This table gives calculated values of Debye temperature and maximum zone-centre phonon frequency without LO shift for 9 crystals that contain arsenic. The calculations were done with PET-MAD-S 1.6 in UPET. Unlike the other columns, the mean atomic mass is simply worked out from the formula of each crystal.

```
crystal     structure  elastic Debye temperature (K)  max. phonon at Γ, no LO shift (cm⁻¹)  mean atomic mass (u)
Al2AsP          P-4m2                         447.69                                   409                    40
B3SbAsP          P3m1                         630.61                                   744                    43
In2BAsN2         Imm2                         363.70                                   928                    57
Al3Ga2As5         R3m                         354.08                                   387                    60
GaIn3As2N2       Pmm2                         303.40                                   485                    74
Ca3AsI3         Pm-3m                         229.98                                   180                    82
In3As2P        Cmc2_1                         252.10                                   311                    88
In3BiAs3P        Amm2                         114.83                                   273                   101
In3SbAs2         P2/m                         237.65                                   162                   103
```

There is a tendency here: the higher the Debye temperature, the lower the mean atomic mass. It does not hold for every pair. Compared with Al2AsP, B3SbAsP has the higher Debye temperature (630.61 K against 447.69 K), yet its mean atomic mass of 43 u is higher than the 40 u of Al2AsP. Splitting the table in two is useful here: the 5 crystals that contain indium average 254.34 K in Debye temperature, and the others average 415.59 K. The highest Debye temperature in this table is that of B3SbAsP, 630.61 K, while the lowest is that of In3BiAs3P, 114.83 K.